For 10 point defects in crystals that contain indium we calculated the outward shift of the neighbours, maximum shift of a host atom and defect formation energy with PET-MAD-S 1.6+D3(BJ), using UPET, and the results are collected in the table below.

```
crystal       crystal structure                                                      defect  mean outward shift of neighbours (Å)  max. shift of a host atom (Å)  defect formation energy (eV)
AlIn2N3                    P3m1                   N vacancy (site 6 of 6), cell of 47 atoms                                  0.05                          0.357                          3.25
In2TeSe                    P3m1                  Se vacancy (site 1 of 2), cell of 31 atoms                                 -0.23                          0.228                          3.07
AlInCu2Se4                  I-4                                In vacancy, cell of 31 atoms                                 -0.20                          0.206                          2.61
AlIn6As7                     Cm                  As vacancy (site 5 of 7), cell of 27 atoms                                 -0.20                          0.557                          2.56
GaIn3Se4                   P3m1                                Ga vacancy, cell of 31 atoms                                 -0.56                          1.218                          2.33
In4As3P                    Amm2  As-on-In antisite (next to 2 As and 2 P), cell of 32 atoms                                 -0.03                          0.047                          2.00
InSb3Te3Se3                  P1        Te vacancy (next to 2 In and 1 Sb), cell of 29 atoms                                 -0.28                          1.478                          1.46
LiInTe2                    P3m1        Te vacancy (next to 1 In and 3 Li), cell of 35 atoms                                 -0.14                          0.627                          1.23
InCu7O4                    C2/m                  Cu vacancy (site 2 of 4), cell of 23 atoms                                 -0.02                          0.067                          0.35
Ga5In3Te3Se5               P3m1           In-on-Ga antisite (site 2 of 5), cell of 48 atoms                                  0.15                          0.155                         -0.10
```

On the whole, crystals with a larger maximum shift of a host atom tend to have a smaller outward shift of the neighbours, although the trend is not without exceptions. A counterexample is the Te vacancy in LiInTe2, whose maximum shift of a host atom (0.627 Å) is larger than that of the Se vacancy in In2TeSe (0.228 Å) but whose outward shift of the neighbours (-0.14 Å) is larger than the value for the Se vacancy in In2TeSe (-0.23 Å). At one end of the range sits the Te vacancy in InSb3Te3Se3, whose maximum shift of a host atom is 1.478 Å, and at the other end sits the As-on-In antisite in In4As3P, with 0.047 Å.

The defects are neutral, and their energies are for atoms exchanged with the pure elements.